Calculated minimum direct gaps of crystals of space group P3m1 that contain bromine

Below are the minimum direct gaps of 8 crystals of space group P3m1 that contain bromine. The values are results of LDA calculations carried out with FLEUR. The crystal structures were relaxed beforehand, with rev-vdW-DF2. Unlike the other columns, the mean atomic mass needs no calculation. The formula gives it.

```
crystal   minimum direct gap (eV)  mean atomic mass (u)
SnIBr                        1.75                   109
CdIBr                        1.89                   106
GeIBr                        1.97                    93
CdPb2Br6                     2.07                   112
PbIBr                        2.18                   138
Ca3SnBr8                     2.37                    73
BaIBr                        3.65                   115
SrIBr                        3.70                    98
```

In this set, SrIBr has the largest minimum direct gap: 3.70 eV. SnIBr lies at the other end, with 1.75 eV. Now compare mean atomic mass and minimum direct gap. In this table there is no clear relation between them. Take the series GeIBr 1.97 eV, SnIBr 1.75 eV, PbIBr 2.18 eV. One element is swapped for the next one down its group. The minimum direct gap changes, but not in one direction.